## On the maximum shift of a host atom and defect formation energy of carbon interstitials

For 13 carbon interstitials I calculated the maximum shift of a host atom and defect formation energy with PET-MAD-S 1.6, using UPET, and the following table sets out the results.

```json
[
  {"crystal": "Zr2CN", "crystal structure": "P4/nmm", "defect": "C interstitial, cell of 33 atoms", "max. shift of a host atom (Å)": 0.36, "defect formation energy (eV)": 4.0},
  {"crystal": "SiC", "crystal structure": "Cm", "defect": "C interstitial, cell of 25 atoms", "max. shift of a host atom (Å)": 0.72, "defect formation energy (eV)": 3.4},
  {"crystal": "Ba2ScPbO6", "crystal structure": "Fm-3m", "defect": "C interstitial, cell of 31 atoms", "max. shift of a host atom (Å)": 0.88, "defect formation energy (eV)": -3.5},
  {"crystal": "Nb3Ge", "crystal structure": "Pm-3n", "defect": "C interstitial, cell of 33 atoms", "max. shift of a host atom (Å)": 0.54, "defect formation energy (eV)": 1.2},
  {"crystal": "Si5C3", "crystal structure": "P3m1", "defect": "C interstitial, cell of 33 atoms", "max. shift of a host atom (Å)": 0.84, "defect formation energy (eV)": 2.4},
  {"crystal": "Nb3CN2", "crystal structure": "Amm2", "defect": "C interstitial, cell of 31 atoms", "max. shift of a host atom (Å)": 0.36, "defect formation energy (eV)": 3.9},
  {"crystal": "Al7Cu", "crystal structure": "P2/m", "defect": "C interstitial, cell of 33 atoms", "max. shift of a host atom (Å)": 0.11, "defect formation energy (eV)": 1.4},
  {"crystal": "Al7Mo", "crystal structure": "Pm-3", "defect": "C interstitial, cell of 33 atoms", "max. shift of a host atom (Å)": 0.25, "defect formation energy (eV)": 1.3},
  {"crystal": "LaB6", "crystal structure": "Pm-3m", "defect": "C interstitial, cell of 29 atoms", "max. shift of a host atom (Å)": 0.54, "defect formation energy (eV)": 3.9},
  {"crystal": "Ba3Au2", "crystal structure": "R-3", "defect": "C interstitial, cell of 31 atoms", "max. shift of a host atom (Å)": 0.31, "defect formation energy (eV)": 1.5},
  {"crystal": "HfN", "crystal structure": "NiAs type", "defect": "C interstitial, cell of 37 atoms", "max. shift of a host atom (Å)": 0.73, "defect formation energy (eV)": 4.9},
  {"crystal": "YSi2", "crystal structure": "P6/mmm", "defect": "C interstitial, cell of 25 atoms", "max. shift of a host atom (Å)": 0.18, "defect formation energy (eV)": 1.6},
  {"crystal": "LaIr3", "crystal structure": "R-3m", "defect": "C interstitial, cell of 37 atoms", "max. shift of a host atom (Å)": 0.30, "defect formation energy (eV)": 1.2}
]
```

Of the crystals in the table, the C interstitial in Ba2ScPbO6 has the largest maximum shift of a host atom (0.88 Å) and the C interstitial in Al7Cu the smallest (0.11 Å). I can make out no clear relation between defect formation energy and maximum shift of a host atom in this table.